Band gap and effective electron mass in a set of crystals of space group C2 that contain nitrogen

This table reports calculated band gap and effective electron mass for 8 crystals of space group C2 that contain nitrogen. The calculations were made with PBE in VASP 6.6.1.

```
crystal       band gap (eV)  electron mass (mₑ)
Sc3AlGa2B2N8            2.4                 3.0
In3B5N8                 2.1                 0.4
Hf3Si3N8                1.9                 0.7
Zr3Si3N8                1.6                 0.7
YScAl2In2N6             1.5                 0.2
Si2GeSn3N8              0.9                 0.2
Ga3In2N5                0.5                 0.1
Ge3Sn3N8                0.4                 0.1
```

Where one crystal has a larger band gap than another, its effective electron mass is in most cases larger too. The tendency does not hold for In3B5N8 and Zr3Si3N8. The band gap is 2.1 eV for In3B5N8 and 1.6 eV for Zr3Si3N8, so it is larger for In3B5N8, whereas the effective electron mass of In3B5N8 (0.4 mₑ) is smaller than that of Zr3Si3N8 (0.7 mₑ).